Calculated quantities: electron affinity and minimum direct gap. Set: 8 single layers that contain oxygen. Method: r2SCAN. Program: GPAW. The crystal structures were relaxed beforehand with PBE.

| crystal | electron affinity (eV) | minimum direct gap (eV) |
|---|---|---|
| TaNbSe2O2 | 6.022 | 0.367 |
| GeSnO2 | 3.073 | 2.748 |
| CuAuCl2O4 | 6.122 | 1.018 |
| CuAuBr2O4 | 5.983 | 0.867 |
| WO2 | 5.180 | 2.068 |
| SnO2 | 5.607 | 3.680 |
| CuAuO4F2 | 6.043 | 1.266 |
| HfO2 | 2.841 | 5.646 |

Crystals with a larger minimum direct gap mostly have a smaller electron affinity. Compare CuAuCl2O4 (minimum direct gap 1.018 eV, electron affinity 6.122 eV) with TaNbSe2O2 (minimum direct gap 0.367 eV, electron affinity 6.022 eV). Here the crystal with the larger minimum direct gap has the larger electron affinity. Averaged over the 3 crystals that contain gold, the electron affinity is 6.049 eV. Averaged over the rest, it is 4.545 eV.